### Results for films that contain selenium: band gap and ionisation energy

We calculate band gap and ionisation energy for 11 films that contain selenium with LDA, using SIESTA, and list them below. These calculations use structures relaxed earlier with PBEsol.

| crystal | crystal structure | film | band gap (eV) | ionisation energy (eV) |
|---|---|---|---|---|
| Zn4HgTe2Se3(11-20) | R3m | 4.2 Å | 2.430 | 5.83 |
| Rb2CaHfSe4(010) | C2/m | 10.1 Å | 0.198 | 3.98 |
| TlCuSe2(110) | I-42d | 4.1 Å | 0.329 | 5.07 |
| MgSe(10-10) | wurtzite | 3.7 Å | 3.157 | 6.25 |
| Zn2Cd3Se2S3(11-20) | R3m | 6.1 Å | 1.951 | 6.05 |
| HfTiSe4(110) | I4_1/amd | 9.3 Å | 0.713 | 6.10 |
| InCuSe2(110) | I-42d | 6.1 Å | 0.673 | 5.34 |
| ZnCdSe2(010) | Cm | 4.1 Å | 2.619 | 6.11 |
| Cd3Hg2Se5(100) | I-4m2 | 4.3 Å | 1.731 | 5.85 |
| NaLiSb2Se4(010) | Cm | 8.6 Å | 0.377 | 5.08 |
| InTlSe2(101) | I4/mcm | 5.2 Å | 1.407 | 4.78 |

Crystals with a higher ionisation energy tend to have a larger band gap as well. Not every pair follows the rule. The ionisation energy of HfTiSe4(110) is higher than that of Zn4HgTe2Se3(11-20), 6.10 eV against 5.83 eV, yet its band gap, 0.713 eV, is smaller than that of Zn4HgTe2Se3(11-20), 2.430 eV. A further exception involves InCuSe2(110) and InTlSe2(101). Of the two, InCuSe2(110) has the higher ionisation energy (5.34 eV versus 4.78 eV) and yet the smaller band gap (0.673 eV versus 1.407 eV). Averaged over the 3 crystals that contain zinc, the band gap is 2.333 eV. The others average 1.073 eV.